### Computed formation energy and mean nearest-neighbour distance of crystals of space group Pmn2_1 that contain tin

Below are 8 crystals of space group Pmn2_1 that contain tin. Their formation energy and mean nearest-neighbour distance come from calculations with PBEsol, run in SIESTA. Keep in mind that the mean atomic mass is fixed by the formula. It is not an outcome of the calculations.

| crystal | formation energy (eV/atom) | mean nearest-neighbour distance (Å) | mean atomic mass (u) |
|---|---|---|---|
| ZrSnO4 | -2.592 | 2.0885 | 45.7 |
| MoSnO4 | -1.755 | 2.0243 | 46.4 |
| Si3Sn | 0.101 | 2.4121 | 50.7 |
| HfSnO4 | -2.651 | 2.0804 | 60.2 |
| Ge3Sn | 0.043 | 2.5189 | 84.1 |
| SiSnPbC | 0.260 | 2.2957 | 91.5 |
| NiPdSn2 | -0.313 | 2.6034 | 100.6 |
| PdPtSn2 | -0.499 | 2.6773 | 134.7 |

- For most crystals here, the mean nearest-neighbour distance and the mean atomic mass change in the same direction. A larger mean nearest-neighbour distance usually comes with a higher mean atomic mass.
- The tendency does not hold everywhere. Take ZrSnO4 and MoSnO4. The mean nearest-neighbour distance of ZrSnO4 is 2.0885 Å and that of MoSnO4 is 2.0243 Å, so ZrSnO4 has the larger mean nearest-neighbour distance. Even so, the mean atomic mass of ZrSnO4 is lower than that of MoSnO4, 45.7 u compared with 46.4 u.
- The largest mean nearest-neighbour distance in this set belongs to PdPtSn2, and the smallest mean nearest-neighbour distance belongs to MoSnO4. Their values are 2.6773 Å and 2.0243 Å.